Crystals of the CsCl type and their calculated Fermi velocity and density of states near the Fermi level

What you see in the table are the Fermi velocity and density of states near the Fermi level of 11 crystals of the CsCl type, calculated with LDA using Elk. The geometry of each crystal comes from an earlier relaxation with PBEsol. The column with the mean atomic mass needs no calculation at all. You can read it off the formula.

| crystal | mean Fermi velocity (×10⁵ m/s) | DOS within 0.2 eV of the Fermi level (states/eV per atom) | mean atomic mass (u) |
|---|---|---|---|
| RhRu | 2.81 | 2.2 | 101.99 |
| AgRu | 3.78 | 1.4 | 104.47 |
| ZrCu | 3.11 | 1.3 | 77.39 |
| AlFe | 3.21 | 1.1 | 41.41 |
| LaZn | 4.43 | 1.0 | 102.14 |
| BaZn | 6.34 | 0.7 | 101.36 |
| BaCd | 6.34 | 0.7 | 124.87 |
| BaHg | 6.87 | 0.7 | 168.96 |
| SrHg | 6.25 | 0.6 | 144.11 |
| VMn | 5.35 | 0.4 | 52.94 |
| LiAg | 9.05 | 0.3 | 57.41 |

As a rough pattern, crystals with a higher Fermi velocity tend to have a lower density of states near the Fermi level, though not every pair follows it. One pair that breaks the pattern is BaHg and VMn. The Fermi velocity of BaHg is 6.87 ×10⁵ m/s and that of VMn is 5.35 ×10⁵ m/s, yet the density of states near the Fermi level of BaHg, 0.7 states/eV per atom, is higher than the 0.4 states/eV per atom of VMn.